Listed below are 10 crystals that contain fluorine with their density, volume per atom and band gap. These are calculated values, obtained with PBEsol in VASP.

| crystal | structure | density (g/cm³) | volume per atom (Å³) | band gap (eV) |
|---|---|---|---|---|
| CaFePF | P4/nmm | 4.25 | 14.241 | 0.00 |
| SbS2F | P4_2/mmc | 3.07 | 27.662 | 0.00 |
| CoCuF8 | C2 | 3.92 | 11.635 | 0.00 |
| LiAgF2 | Cm | 5.53 | 11.480 | 0.86 |
| Li2Nb2N3F3 | C2 | 4.28 | 11.602 | 1.52 |
| LiAgF2 | R-3m | 5.41 | 11.720 | 1.81 |
| SrMnF6 | R-3m | 4.33 | 12.307 | 2.19 |
| Na2BrF | P4/mmm | 2.92 | 20.565 | 4.49 |
| Ca3PbF8 | Pm-3m | 4.65 | 14.264 | 4.94 |
| LiPF6 | R-3 | 2.85 | 11.046 | 7.83 |

The volume per atom is 14.241 Å³ for CaFePF and 14.264 Å³ for Ca3PbF8, practically the same. The band gap, by contrast, is 0.00 eV and 4.94 eV respectively. I see no clear relation between the volume per atom and the band gap in this table.